### Calculated lattice parameter b and lattice parameter a of crystals of space group Pmmm that contain oxygen

The table below collects the lattice parameter b and lattice parameter a of 6 crystals of space group Pmmm that contain oxygen, all of which were calculated with AM05 in SIESTA.

| crystal | b (Å) | a (Å) |
|---|---|---|
| TiGeO4 | 6.4291 | 2.921 |
| ZrSiGe2O8 | 6.4364 | 2.941 |
| Ti2GeSnO8 | 6.5575 | 3.008 |
| ZrHfSiGeO8 | 6.5134 | 3.029 |
| SiGeSn2O8 | 6.4627 | 3.045 |
| ZrHf2SiO8 | 6.6017 | 3.110 |

The largest lattice parameter b in the table is found for ZrHf2SiO8, namely 6.6017 Å, and the smallest for TiGeO4, namely 6.4291 Å. As a rough tendency, rather than a strict rule, the lattice parameter a is larger for those crystals whose lattice parameter b is larger. The comparison between Ti2GeSnO8 and SiGeSn2O8 does not fit this picture. The lattice parameter b of Ti2GeSnO8 is 6.5575 Å, larger than the 6.4627 Å of SiGeSn2O8, but the lattice parameter a of Ti2GeSnO8 is smaller, at 3.008 Å compared with 3.045 Å.

Whether all of these crystals can be prepared is not something these calculations reveal, and several of them exist so far only on paper.